Shear modulus, transverse speed of sound and Poisson's ratio across a set of crystals of two elements

In the following table, 14 crystals of two elements are compared by their shear modulus, transverse speed of sound and Poisson's ratio. These values come from calculations with PET-OMat-S in UPET 0.3.1.

<table>
<tr><th>crystal</th><th>structure</th><th>shear modulus (GPa)</th><th>transverse speed of sound (km/s)</th><th>Poisson's ratio</th></tr>
<tr><td>CoCu2</td><td>fluorite</td><td>11</td><td>1.2</td><td>0.45</td></tr>
<tr><td>GaAs</td><td>NiAs type</td><td>12</td><td>1.4</td><td>0.43</td></tr>
<tr><td>LuHg</td><td>CsCl type</td><td>30</td><td>1.5</td><td>0.31</td></tr>
<tr><td>YSb</td><td>NiAs type</td><td>35</td><td>2.5</td><td>0.25</td></tr>
<tr><td>La2O3</td><td>P-3m1</td><td>36</td><td>2.4</td><td>0.36</td></tr>
<tr><td>BaAl2</td><td>cubic Laves</td><td>38</td><td>3.0</td><td>0.16</td></tr>
<tr><td>CaNi2</td><td>cubic Laves</td><td>43</td><td>2.7</td><td>0.30</td></tr>
<tr><td>Fe3Ni</td><td>Cu3Au type</td><td>68</td><td>2.7</td><td>0.24</td></tr>
<tr><td>FeNi4</td><td>C2/m</td><td>92</td><td>3.2</td><td>0.26</td></tr>
<tr><td>SnC3</td><td>P-4m2</td><td>99</td><td>4.0</td><td>0.29</td></tr>
<tr><td>Ni5Ir3</td><td>Cmm2</td><td>109</td><td>2.7</td><td>0.31</td></tr>
<tr><td>CoRu</td><td>Cmcm</td><td>123</td><td>3.4</td><td>0.27</td></tr>
<tr><td>ReW3</td><td>Immm</td><td>143</td><td>2.7</td><td>0.30</td></tr>
<tr><td>SiC</td><td>P6_3mc</td><td>185</td><td>7.6</td><td>0.16</td></tr>
</table>

As a rough trend, the shear modulus is higher for crystals whose transverse speed of sound is higher. FeNi4 and ReW3 go against this tendency. FeNi4 has the higher transverse speed of sound of the two (3.2 km/s against 2.7 km/s), but its shear modulus (92 GPa) is lower than that of ReW3 (143 GPa). Among these crystals, the shear modulus is highest for SiC (185 GPa) and lowest for CoCu2 (11 GPa).